**Calculated transverse speed of sound, density and longitudinal speed of sound, crystals of three elements**

For 16 crystals of three elements, the transverse speed of sound, density and longitudinal speed of sound were calculated with MACE-MPA-0 in MACE 0.3.16 and collected in the table below.

```
crystal   structure  transverse speed of sound (km/s)  density (g/cm³)  longitudinal speed of sound (km/s)
CaLi6Cl8      Fm-3m                              2.92              2.1                               5.088
Al8P7N          R3m                              3.86              2.4                               7.793
Li2IBr       P4/mmm                              1.89              3.7                               3.255
LuYS3           R32                              2.36              4.9                               4.664
TiWO5        Pmn2_1                              3.32              5.4                               6.470
TiTaAl4        Imma                              3.54              5.9                               6.393
BaCdO2       P4/mmm                              2.31              6.5                               4.340
Nb3CS2        P-3m1                              3.16              6.8                               6.147
Zr6ZnSb2      P-62m                              2.62              7.3                               4.803
InNiSn       I4/mmm                              1.68              8.0                               3.525
In2Ni3Ag      P-6m2                              2.22              8.2                               4.200
Zn2GaNi3     P4/mmm                              2.25              8.5                               4.877
CoNi2Cu4       Imm2                              2.72              8.9                               5.217
ZrCrRu2      P4/mmm                              2.64              9.2                               5.558
W5Si7Ge3       Fmm2                              4.05             10.5                               6.817
Hf2Mo3N5     I4/mmm                              2.96             10.7                               6.250
```

Where the longitudinal speed of sound was higher, the transverse speed of sound was mostly higher too. Zn2GaNi3 and LuYS3 did not fit this. The longitudinal speed of sound of Zn2GaNi3 was higher (4.877 km/s against 4.664 km/s), but its transverse speed of sound, 2.25 km/s, was lower than the 2.36 km/s of LuYS3.

Al8P7N came out with the highest longitudinal speed of sound (7.793 km/s), while Li2IBr had the lowest (3.255 km/s). Averaged over the 4 crystals that contain nickel, the longitudinal speed of sound was 4.455 km/s. For the remaining crystals the mean was 5.631 km/s.